Calculations with PBE in VASP supply the distance to the site's neighbours, density of states near the Fermi level and change in volume per atom of the 9 cobalt-doped crystals that contain silicon shown below.

| crystal | crystal structure | defect | mean distance to neighbours (Å) | DOS within 0.4 eV of the Fermi level (states/eV per atom) | change in volume (%) |
|---|---|---|---|---|---|
| Si5C | P3m1 | Co-doped, cell of 24 atoms | 2.174 | 0.24 | −3.8 |
| Si3C | P-4m2 | Co-doped, cell of 32 atoms | 2.034 | 0.24 | −3.2 |
| NiSi2 | fluorite | Co-doped, cell of 24 atoms | 2.321 | 0.26 | −1.1 |
| PtSi | Pnma | Co-doped, cell of 32 atoms | 2.599 | 0.27 | −1.5 |
| PdPt3Si4 | Pm | Co-doped, cell of 32 atoms | 2.604 | 0.27 | −1.5 |
| FeNiSi4 | R-3m | Co-doped, cell of 24 atoms | 2.320 | 0.36 | −0.2 |
| IrRuSi4 | P4/mmm | Co-doped, cell of 24 atoms | 2.327 | 0.47 | −1.9 |
| TiNiSi2 | P4/mmm | Co-doped, cell of 32 atoms | 2.608 | 0.54 | −0.2 |
| LaFeSi | P4/nmm | Co-doped, cell of 24 atoms | 2.339 | 0.81 | −0.1 |

Taken as a whole, the table shows a larger change in volume per atom for crystals whose density of states near the Fermi level is higher. Compare Co-doped IrRuSi4 and Co-doped NiSi2: the density of states near the Fermi level is higher for Co-doped IrRuSi4 (0.47 states/eV per atom against 0.26 states/eV per atom), whereas the change in volume per atom of Co-doped IrRuSi4 is smaller (−1.9 % against −1.1 %). This does not follow the tendency.